For 10 crystals that contain cadmium, the effective electron mass and volume per atom were calculated with r2SCAN using the unnamed plane-wave code, and the results are collected in the table below.

| crystal | structure | electron mass (mₑ) | volume per atom (Å³) |
|---|---|---|---|
| In2CdTe4 | I-4 | 0.13 | 36.4 |
| Mg2CdHg2Te5 | C222_1 | 0.10 | 34.7 |
| Mg2ZnCdTe4 | Pm | 0.17 | 32.8 |
| Mg2Cd2HgTe3Se2 | C2 | 0.14 | 31.9 |
| Zn4Cd2Te3S3 | Cm | 0.14 | 25.7 |
| CdSiP2 | I-42d | 0.34 | 21.2 |
| GaCdCuS3 | Cc | 0.14 | 20.7 |
| ZnCd3Hg2O6 | Cm | 0.20 | 14.3 |
| Cd2P2O7 | C2/m | 0.42 | 12.5 |
| Cd4H5F3 | P-43m | 0.34 | 11.9 |

There is a general tendency for the volume per atom to fall as the effective electron mass rises: a larger effective electron mass mostly goes with a smaller volume per atom. Compare Mg2ZnCdTe4 with Zn4Cd2Te3S3: Mg2ZnCdTe4 has the larger effective electron mass (0.17 mₑ against 0.14 mₑ) but the larger volume per atom (32.8 Å³ against 25.7 Å³). In2CdTe4 has the largest volume per atom in the table, at 36.4 Å³, whereas the smallest volume per atom belongs to Cd4H5F3, at 11.9 Å³.